Below are the mean nearest-neighbour distance, density and band gap of 10 crystals that contain indium. They were calculated, not measured. The method was optPBE-vdW, and the program was VASP. The mean atomic mass was taken from the formula. The calculations do not affect it.

```
crystal	mean atomic mass (u)	mean nearest-neighbour distance (Å)	density (g/cm³)	band gap (eV)
GaInTeS2 (Cc)	75.3	2.43	4.21	1.56
In2TeS2 (I4_1md)	84.3	2.57	4.28	1.42
CuInS2 (P-4m2)	60.6	2.39	4.53	0.00
CuInS2 (I-42d)	60.6	2.39	4.54	0.00
ZnInSbTe (R3m)	107.4	2.73	5.29	0.00
InCuTe2 (I-42d)	108.4	2.69	5.66	0.00
InGaZnO4 (R3m)	44.8	2.01	6.09	1.12
InN (wurtzite)	64.4	2.19	6.59	0.00
LaInAu2O4 (C2/m)	89.0	2.11	8.33	1.27
InNi2Au (P4/mmm)	107.3	2.73	11.82	0.00
```

In most pairs of crystals, the one with the larger mean nearest-neighbour distance also has the higher mean atomic mass. CuInS2 (P-4m2) does not fit this pattern when set beside LaInAu2O4. Its mean nearest-neighbour distance is larger, 2.39 Å against 2.11 Å. Its mean atomic mass is lower, 60.6 u against 89.0 u.